## Films with (11-20) faces that contain silicon: electron affinity, ionisation energy and band gap

The table lists electron affinity, ionisation energy and band gap for 7 films with (11-20) faces that contain silicon. We compute every value with PBE, running GPAW 26.7.0.

```
crystal         crystal structure              film  electron affinity (eV)  ionisation energy (eV)  band gap (eV)
HfSiC2(11-20)                P3m1             6.7 Å                    2.81                   3.808           0.99
Si(11-20)                     R-3  11.8 Å, H-capped                    3.92                   4.552           0.63
ZnSiBi2(11-20)                R3m             4.5 Å                    4.16                   4.615           0.46
Si6SnC(11-20)                 R3m             3.8 Å                    4.49                   4.670           0.18
ZnSiAsP(11-20)                R3m             7.8 Å                    4.81                   4.957           0.15
Si5Sn(11-20)                 P3m1   4.0 Å, H-capped                    3.05                   5.110           2.06
CuSi2P3(11-20)               P3m1             3.7 Å                    4.50                   5.362           0.86
```

- Of all these crystals, HfSiC2(11-20) shows the smallest electron affinity at 2.81 eV, while ZnSiAsP(11-20) reaches 4.81 eV, the largest electron affinity here.
- Band gap and electron affinity tend to pull in opposite directions here: a larger band gap usually comes with a smaller electron affinity.
- Compare CuSi2P3(11-20) with ZnSiBi2(11-20). With 0.86 eV against 0.46 eV, CuSi2P3(11-20) has the larger band gap, yet its electron affinity of 4.50 eV comes out larger than the 4.16 eV we find for ZnSiBi2(11-20).